**Calculated transverse speed of sound, formation energy, Young's modulus and maximum zone-centre phonon frequency without LO shift of crystals with the half-Heusler structure**

The transverse speed of sound, formation energy, Young's modulus and maximum zone-centre phonon frequency without LO shift of 7 crystals with the half-Heusler structure were obtained from WC calculations run in GPAW, and the results are tabulated here.

```
crystal  transverse speed of sound (km/s)  formation energy (eV/atom)  Young's modulus (GPa)  max. phonon at Γ, no LO shift (cm⁻¹)
ScPdAs                                2.5                     -1.0683                  114.2                                234.71
ScPdP                                 2.7                     -1.0839                  114.5                                264.07
TiInAu                                2.2                     -0.3402                  121.6                                201.62
HfInAu                                2.1                     -0.4646                  149.5                                163.29
HfNiGe                                2.9                     -0.7964                  224.5                                248.75
ZrCoAs                                3.4                     -0.9429                  225.6                                257.19
ZrCoP                                 3.7                     -1.0700                  230.8                                301.51
```

Crystals with a higher Young's modulus mostly had a higher transverse speed of sound as well. HfInAu and ScPdAs went against this. With a Young's modulus of 149.5 GPa, HfInAu exceeded ScPdAs, at 114.2 GPa, yet the transverse speed of sound of HfInAu was 2.1 km/s and thus lower than the 2.5 km/s of ScPdAs.